### Density, maximum zone-centre phonon frequency without LO shift, effective hole mass and effective electron mass for a set of crystals that contain titanium

All values in the table below are results of calculations with WC in SIESTA. They give the density, maximum zone-centre phonon frequency without LO shift, effective hole mass and effective electron mass of 7 crystals that contain titanium.

| crystal | density (g/cm³) | max. phonon at Γ, no LO shift (cm⁻¹) | hole mass (mₑ) | electron mass (mₑ) |
|---|---|---|---|---|
| BaTi2SnO6 (Amm2) | 5.792 | 796.6 | 0.826 | 0.9 |
| TiSiO4 (Cmmm) | 4.224 | 853.0 | 1.729 | 0.8 |
| Sr3ZrTi2O9 (P-3m1) | 5.229 | 851.4 | 1.155 | 0.6 |
| HfTiPb2O6 (Amm2) | 9.163 | 737.6 | 0.482 | 0.5 |
| Ca2TiPbO6 (Fm-3m) | 5.466 | 845.5 | 1.181 | 0.4 |
| TiZn2PbO6 (R3) | 7.097 | 660.4 | 2.048 | 0.4 |
| Ba2TiPbO6 (Fm-3m) | 7.343 | 740.0 | 1.179 | 0.4 |

With respect to the maximum zone-centre phonon frequency without LO shift, the extremes are TiSiO4 at 853.0 cm⁻¹ and TiZn2PbO6 at 660.4 cm⁻¹. A higher density goes, as a rule, with a lower maximum zone-centre phonon frequency without LO shift. Of HfTiPb2O6 and TiZn2PbO6, it is HfTiPb2O6 that has the higher density (9.163 g/cm³, against 7.097 g/cm³ for TiZn2PbO6). Its maximum zone-centre phonon frequency without LO shift, however, is higher: 737.6 cm⁻¹ against 660.4 cm⁻¹.